### Results for crystals that contain zinc: effective electron mass, effective hole mass and band gap

Listed here are effective electron mass, effective hole mass and band gap for 9 crystals that contain zinc. They were obtained from calculations with SIESTA 5.4.2 at the PBE level. The calculations were performed on structures previously relaxed with r2SCAN. With PBE, calculated band gaps are typically smaller than measured ones.

```
crystal         structure  electron mass (mₑ)  hole mass (mₑ)  band gap (eV)
Cs2ZnPbBr6         P4/mmm                 0.4             0.2          1.115
MgZnO2               Pmmn                 0.3             1.3          2.205
Mg3Zn3SeS5           P3m1                 0.2             0.5          2.092
Mg3Zn2Cd3O8          Pmm2                 0.2             2.0          0.978
Zn4CdS5              P3m1                 0.2             0.6          1.663
Zn5Te4Se              R3m                 0.1             0.2          0.917
Zn2CdSe3             P3m1                 0.1             0.3          0.964
ZnCd5Te6             P31m                 0.1             0.2          0.852
MgZnCd6Hg2Se10         P1                 0.1             0.2          0.534
```

Crystals with a larger effective electron mass tend to have a larger band gap as well, though not in every case. A counterexample is Cs2ZnPbBr6 against Mg3Zn3SeS5: its effective electron mass is larger (0.4 mₑ against 0.2 mₑ), but its band gap of 1.115 eV is smaller than the 2.092 eV of Mg3Zn3SeS5. Of the crystals listed, MgZnO2 has the largest band gap, at 2.205 eV, and MgZnCd6Hg2Se10 the smallest, at 0.534 eV. The 5 crystals that contain cadmium have a mean band gap of 0.998 eV. For the others the mean is 1.582 eV.